## Calculated substitution energy, density of states near the Fermi level and change in volume per atom for a set of boron-doped crystals that contain nitrogen

Here we give the substitution energy, density of states near the Fermi level and change in volume per atom for 9 boron-doped crystals that contain nitrogen. These are calculated values, obtained with r2SCAN in the unnamed code.

| crystal | crystal structure | defect | substitution energy (eV) | DOS within 0.4 eV of the Fermi level (states/eV per atom) | change in volume (%) |
|---|---|---|---|---|---|
| Y4HfN5 | I4/m | B-doped, cell of 30 atoms | 3.99 | 0.109 | 2.1 |
| Ti4C3N | R-3m | B-doped, cell of 32 atoms | 2.93 | 0.165 | 1.1 |
| Hf3CN2 | Immm | B-doped, cell of 30 atoms | 0.78 | 0.225 | 0.7 |
| Zr2CN | R-3m | B-doped, cell of 32 atoms | 1.13 | 0.254 | 0.8 |
| HfNb3C2N2 | P-6m2 | B-doped, cell of 32 atoms | 2.53 | 0.348 | 1.0 |
| ZrTiN2 | R-3m | B-doped, cell of 32 atoms | 2.51 | 0.348 | 1.2 |
| ZrMoN2 | P-6m2 | B-doped, cell of 36 atoms | 0.99 | 0.460 | 0.5 |
| Ti2N | I4_1/amd | B-doped, cell of 30 atoms | 3.53 | 0.478 | 1.5 |
| TaCr3CN3 | P3m1 | B-doped, cell of 32 atoms | 0.69 | 0.485 | 0.6 |

The substitution energy ranges from 0.69 eV for B-doped TaCr3CN3 to 3.99 eV for B-doped Y4HfN5. Sorting the table by substitution energy shows the change in volume per atom mostly increasing along with it.

The rule does not hold for every pair. Although B-doped Ti4C3N has the higher substitution energy (2.93 eV, compared with 2.51 eV for B-doped ZrTiN2), its change in volume per atom of 1.1 % is smaller than the 1.2 % of B-doped ZrTiN2. The 3 crystals that contain titanium have a mean substitution energy of 2.99 eV, compared with 1.69 eV for the rest.

We treat the defects as neutral, with energies for atoms exchanged with the pure elements.